Table of degree of spin polarisation near the Fermi level, density of states near the Fermi level and net spin moment per atom for crystals that contain cobalt

In this experiment 13 crystals that contain cobalt were calculated with PBE in FLEUR MaX-R8.1, and their degree of spin polarisation near the Fermi level, density of states near the Fermi level and net spin moment per atom are set out below. Before these calculations, all structures were relaxed with LDA. The column of mean atomic mass derives from the formula alone, not from the calculations.

```
crystal,degree of spin polarisation (%),DOS within 0.2 eV of the Fermi level (states/eV per atom),mean atomic mass (u),net moment per atom (μB)
FeCo2Si (Heusler),57.9,0.9,50.45,1.3
In2CoNi (P4/mmm),4.5,0.5,86.82,0.1
Co2RuSi (Heusler),53.1,1.2,61.76,0.9
GaInCo4 (P-6m2),64.7,1.7,70.05,0.6
Co2Ru (Amm2),1.6,1.2,72.98,0.7
MnFeCo3Ni3 (Pmmm),9.8,1.1,57.96,1.2
Co5Ni2Pt3 (P2/m),65.1,1.1,99.73,1.1
Fe2CoNiB2 (Fmm2),24.7,1.0,41.82,0.7
Mn2CoPd (Pmmm),3.6,1.5,68.81,1.5
Fe2CoPtB2 (Fmm2),41.0,0.8,64.55,0.8
InTlCo4 (P-6m2),67.9,1.8,92.49,0.7
MnFeCo3Pd3 (Pmmm),18.3,1.1,75.86,1.4
CrCo2Si (Heusler),99.0,0.5,49.49,1.0
```

The degree of spin polarisation near the Fermi level and the net spin moment per atom show no evident connection here. Of the crystals in the table, CrCo2Si has the highest degree of spin polarisation near the Fermi level, at 99.0 %, and Co2Ru the lowest, at 1.6 %. A mean degree of spin polarisation near the Fermi level of 70.0 % is found for the 3 crystals that contain silicon, and of 30.1 % for the rest.